# Table of Young's modulus and longitudinal speed of sound for crystals of space group P4/mmm

This table contains 10 crystals of space group P4/mmm together with their Young's modulus and longitudinal speed of sound, each calculated with PET-MAD-S 1.6 as implemented in UPET 0.3.1.

| crystal | Young's modulus (GPa) | longitudinal speed of sound (km/s) |
|---|---|---|
| Sn2Pb2SeS3 | 70 | 3.729 |
| GeSnS2 | 77 | 4.513 |
| AuPd | 104 | 3.527 |
| InPt6Bi | 157 | 3.728 |
| TiAl2Cu | 173 | 6.636 |
| TiAl6W | 217 | 6.688 |
| TaNbRu6 | 230 | 5.322 |
| YGaN2 | 293 | 7.398 |
| WMoO6 | 296 | 8.091 |
| K2TaVO6 | 316 | 7.961 |

In general, the longitudinal speed of sound is higher where the Young's modulus is higher. AuPd and Sn2Pb2SeS3 do not follow this trend. AuPd has the higher Young's modulus (104 GPa against 70 GPa), but its longitudinal speed of sound is lower (3.527 km/s against 3.729 km/s). InPt6Bi and GeSnS2 also depart from the trend. InPt6Bi has the higher Young's modulus (157 GPa against 77 GPa) but the lower longitudinal speed of sound (3.728 km/s against 4.513 km/s). With 316 GPa, the Young's modulus of K2TaVO6 is the highest in the set. With 70 GPa, that of Sn2Pb2SeS3 is the lowest.